# Computed Debye temperature, bulk modulus, maximum zone-centre phonon frequency without LO shift and shear modulus for a set of crystals that contain ruthenium

Below are 9 crystals that contain ruthenium with their Debye temperature, bulk modulus, maximum zone-centre phonon frequency without LO shift and shear modulus. Every value comes from a SevenNet-l3i5 calculation in SevenNet.

\begin{tabular}{lrrrr}
\hline
crystal & elastic Debye temperature (K) & bulk modulus (GPa) & max. phonon at Γ, no LO shift (cm⁻¹) & shear modulus (GPa) \\
\hline
Ca2HfRuO6 (C2/m) & 459 & 168.7 & 769.2 & 61.57 \\
CoNiRu (I4mm) & 438 & 240.9 & 346.5 & 91.45 \\
CoNi4Ru3 (P2/m) & 417 & 246.6 & 296.9 & 84.02 \\
NiRu11 (Pmm2) & 374 & 296.1 & 240.0 & 83.65 \\
CoNiRu2 (Cm) & 364 & 226.4 & 275.3 & 67.60 \\
Ru8Si7Ge (R3) & 358 & 125.9 & 441.0 & 54.28 \\
Ru4Si3Ge (R3) & 347 & 135.8 & 416.4 & 52.60 \\
Ti2RuMo (P4/mmm) & 336 & 189.1 & 259.6 & 49.14 \\
TaNb2Ru2W (P4mm) & 200 & 200.4 & 168.1 & 28.70 \\
\hline
\end{tabular}

NiRu11 has the highest bulk modulus in the table, 296.1 GPa, and Ru8Si7Ge has the lowest, at 125.9 GPa. The shear modulus and the bulk modulus tend to rise together: a higher shear modulus usually comes with a higher bulk modulus. Compare Ru8Si7Ge with TaNb2Ru2W: a higher shear modulus for Ru8Si7Ge (54.28 GPa against 28.70 GPa) comes with a lower bulk modulus (125.9 GPa against 200.4 GPa). Among the 4 crystals that contain nickel, the mean bulk modulus is 252.5 GPa. The other crystals give a mean of 164.0 GPa.